The table lists the work function and density of states near the Fermi level of 9 films with (111) faces, calculated with PBEsol in VASP 6.6.1.

| crystal | crystal structure | film | work function (eV) | DOS within 0.2 eV of the Fermi level (states/eV per atom) |
|---|---|---|---|---|
| Ta(111) | bcc | 10.4 Å | 3.9 | 1.09 |
| Mo(111) | bcc | 6.3 Å | 4.0 | 1.06 |
| ScIr3(111) | Cu3Au type | 11.2 Å | 4.6 | 1.04 |
| AlFe3(111) | Cu3Au type | 8.3 Å | 4.9 | 1.00 |
| MnPt6Mo(111) | – | 9 Å, Mo at the surface | 5.5 | 0.79 |
| Li5Al9In6(111) | – | 12 Å, In at the surface | 3.9 | 0.39 |
| Ni3As4P2(111) | – | 10 Å, P at the surface | 5.1 | 0.38 |
| Cd(111) | fcc | 12.6 Å | 4.1 | 0.36 |
| LaPd3(111) | Cu3Au type | 9.6 Å | 3.6 | 0.31 |

No clear link between the density of states near the Fermi level and the work function appears in these data.